**Calculated density and mean nearest-neighbour distance of crystals of space group P-6m2 that contain arsenic**

Given: the density and mean nearest-neighbour distance of 12 crystals of space group P-6m2 that contain arsenic, as calculated with PBE in Quantum ESPRESSO. The mean atomic mass follows directly from the formula and is not a calculated value.

| crystal | density (g/cm³) | mean atomic mass (u) | mean nearest-neighbour distance (Å) |
|---|---|---|---|
| Be3InAs2P | 4.421 | 46.10 | 2.308 |
| Y2Be3As4 | 4.240 | 56.06 | 2.346 |
| LaYBe3As4 | 4.411 | 61.62 | 2.371 |
| RbCa4AsO3 | 2.724 | 40.97 | 2.395 |
| Ca3HfAs2C | 4.493 | 65.80 | 2.631 |
| Ca3TiAs2C | 3.389 | 47.14 | 2.633 |
| Ca3ZrAs2C | 3.605 | 53.33 | 2.639 |
| Hg2AsF | 8.345 | 123.78 | 2.650 |
| La2Au2SnAs | 9.349 | 144.23 | 2.914 |
| Sr2Ag2PbAs | 6.499 | 112.18 | 2.951 |
| Sr2Ag2BiAs | 6.594 | 112.48 | 2.981 |
| CsBa2AsCl2 | 3.891 | 92.23 | 3.373 |

Where the density is higher, the mean atomic mass tends to be higher as well. Be3InAs2P breaks this tendency: its density is higher than that of CsBa2AsCl2 (4.421 g/cm³ against 3.891 g/cm³), yet its mean atomic mass is lower (46.10 u against 92.23 u).

Compare the volumes per atom: 39.365 Å³ for CsBa2AsCl2, 17.315 Å³ for Be3InAs2P. The extra room taken by each atom explains why CsBa2AsCl2 is less dense despite its heavier atoms. The density grows at every step along Ca3TiAs2C 3.389 g/cm³, Ca3ZrAs2C 3.605 g/cm³, Ca3HfAs2C 4.493 g/cm³, where one element moves down its group. The density ranges from 2.724 g/cm³ for RbCa4AsO3 to 9.349 g/cm³ for La2Au2SnAs. PBE usually gives volumes slightly larger than measured, and so densities slightly too low. Calculations of this kind do not show whether all of these crystals can be made, and some exist only on paper.